Table of mean nearest-neighbour distance and formation energy for crystals of space group P3m1 that contain selenium

The table lists the calculated mean nearest-neighbour distance and formation energy of 13 crystals of space group P3m1 that contain selenium, obtained with PBE+D3(BJ) in VASP. The column of mean atomic mass comes from the formula, not from the calculations.

```
crystal     mean nearest-neighbour distance (Å)  mean atomic mass (u)  formation energy (eV/atom)
Zr5Se9S                                  2.6684                  79.9                       -1.37
Hg4TeSe2S                                2.6576                 140.0                       -0.12
Na2Ga2Se3S                               2.6503                  56.8                       -0.12
ZrHfTeSeS2                               2.6224                  90.1                       -1.38
Hf2W2TeSe7                               2.6218                 117.1                       -0.74
W4Te3Se5                                 2.5876                 126.1                       -0.35
Nb3VSe8                                  2.5661                  80.1                       -0.81
ReW3Se7S                                 2.5132                 110.2                       -0.48
W3MoSe7S                                 2.5131                 102.7                       -0.63
NbPt3Se4S4                               2.4924                  93.5                       -0.24
W4Se3S5                                  2.4513                  94.4                       -0.79
Ta2W2SeS7                                2.4471                  86.1                       -0.99
V2TeSeS2                                 2.4191                  62.1                       -0.72
```

No clear relation between mean atomic mass and mean nearest-neighbour distance appears in these data. The mean nearest-neighbour distance ranges from 2.4191 Å for V2TeSeS2 to 2.6684 Å for Zr5Se9S. Calculations of this kind do not establish that each of these crystals can be prepared, and some are purely hypothetical.